Calculated band gaps of crystals that contain selenium

Listed below are 10 crystals that contain selenium with their band gaps. The values were calculated in the unnamed code at the B3LYP level. All crystals were taken in structures that had already been relaxed with r2SCAN. The mean atomic mass was obtained from the formula of each crystal, not from the calculations.

```
crystal               mean atomic mass (u)  band gap (eV)
LiGaSeS (I2_12_12_1)                    47            4.0
LiGaSe2 (I-42d)                         59            3.5
Mg3Cd2Te3Se2 (Cm)                       84            2.5
CdCu2SiSeS3 (Cm)                        55            2.4
BaWSe4 (I4_1/a)                        106            2.0
Cd2Pb3Te3Se2 (Cm)                      139            1.9
Zn3Cd2Te3Se2 (Cm)                       96            1.9
CdCu2SiTe3Se (Cm)                       91            1.5
Cu2HgSnSe4 (I-42m)                      95            0.6
Cd2Hg2Te3Se (R3m)                      136            0.4
```

Where the mean atomic mass was higher, the band gap was usually smaller. The tendency did not hold for BaWSe4 and CdCu2SiTe3Se. BaWSe4 had a mean atomic mass of 106 u and a band gap of 2.0 eV, while CdCu2SiTe3Se had 91 u and 1.5 eV, so the higher mean atomic mass came with the larger band gap.

In the comparison of Cd2Pb3Te3Se2 with Cu2HgSnSe4, the tendency was broken as well. The mean atomic mass of Cd2Pb3Te3Se2 was higher than that of Cu2HgSnSe4 (139 u against 95 u), but its band gap was larger (1.9 eV against 0.6 eV). Of the crystals in the table, LiGaSeS had the largest band gap, at 4.0 eV, and Cd2Hg2Te3Se the smallest, at 0.4 eV.

These calculations did not establish that all of the crystals can be made. Some of them have been described only on paper.